Calculated volume per atom and density are given for 11 crystals of three elements. The calculations used SevenNet-l3i5 and were run in SevenNet. Unlike the other columns, the mean atomic mass is obtained from the formula and not computed.

<table>
<tr><th>crystal</th><th>volume per atom (Å³)</th><th>density (g/cm³)</th><th>mean atomic mass (u)</th></tr>
<tr><td>In3Cu5O4 (C2)</td><td>16.166</td><td>6.22</td><td>61</td></tr>
<tr><td>CoNiB (Ima2)</td><td>8.684</td><td>8.19</td><td>43</td></tr>
<tr><td>TaVO5 (P2_1/m)</td><td>13.373</td><td>5.53</td><td>45</td></tr>
<tr><td>LaNO4 (I4_1/amd)</td><td>12.552</td><td>4.78</td><td>36</td></tr>
<tr><td>In4AsN3 (P3m1)</td><td>18.743</td><td>6.38</td><td>72</td></tr>
<tr><td>ZrGeO4 (R-3m)</td><td>10.467</td><td>6.02</td><td>38</td></tr>
<tr><td>BaTiGe (P4/nmm)</td><td>31.030</td><td>4.60</td><td>86</td></tr>
<tr><td>EuMn2P2 (P-3m1)</td><td>17.145</td><td>6.27</td><td>65</td></tr>
<tr><td>Bi2TeO2 (I4/mmm)</td><td>20.840</td><td>9.20</td><td>116</td></tr>
<tr><td>Zr3VN4 (Pm-3m)</td><td>11.709</td><td>6.75</td><td>48</td></tr>
<tr><td>Co2CuGe2 (Pmma)</td><td>12.961</td><td>8.37</td><td>65</td></tr>
</table>

At the upper end of the volume per atom range is BaTiGe with 31.030 Å³. At the lower end is CoNiB with 8.684 Å³. In general, the mean atomic mass is higher where the volume per atom is larger. The relation is a tendency, not a rule. The tendency does not hold for LaNO4 compared with CoNiB. With a larger volume per atom (12.552 Å³, against 8.684 Å³ for CoNiB), LaNO4 has a lower mean atomic mass, 36 u against 43 u.